For 18 crystals that contain aluminium I calculated the Debye temperature, shear modulus and volume per atom with PET-OMAD-S, using UPET, and collected the results below.

```
crystal        structure  elastic Debye temperature (K)  shear modulus (GPa)  volume per atom (Å³)
Ti2AlB6             R-3m                        1134.39                204.7                   8.4
Sc4AlN5           I4/mmm                         924.30                166.1                  10.7
ScAlInN3            C2/c                         679.32                121.4                  10.8
Al2GaN3             P3m1                         759.32                109.3                  10.8
AlCu3Rh2O6          C2/m                         441.76                 56.2                  11.0
Be2AlRh3           P-3m1                         500.05                 98.7                  11.4
Al4RuOs             Cmmm                         512.68                111.3                  13.7
Al3Cu               Cmmm                         422.08                 39.4                  14.7
NbAl3             I4/mmm                         565.39                 85.3                  15.7
ScZnAlPd           F-43m                         315.49                 35.9                  15.7
Ti2TaAl5          P4/mmm                         485.78                 74.0                  15.7
AlBAs2             P-4m2                         439.96                 52.5                  18.0
Al2Ga4As3P3           C2                         368.33                 40.1                  21.4
Sc2AlGaSe6            R3                         279.03                 27.2                  22.3
Al2InAsP2             Cm                         359.45                 35.0                  22.7
Al4GaIn3As2P6         Cm                         347.45                 34.4                  22.8
Al3Sb2As           I-4m2                         298.53                 29.9                  26.9
AlGa3Sb4             R3m                         245.67                 27.0                  28.7
```

The shear modulus runs from 27.0 GPa for AlGa3Sb4 up to 204.7 GPa for Ti2AlB6. Shear modulus and Debye temperature tend to move together here. The crystals with a higher shear modulus mostly show a higher Debye temperature. Compare ScAlInN3 and Al2GaN3: ScAlInN3 has a shear modulus of 121.4 GPa and Al2GaN3 one of 109.3 GPa, so ScAlInN3 has the higher shear modulus. Its Debye temperature is lower, though: 679.32 K for ScAlInN3, 759.32 K for Al2GaN3.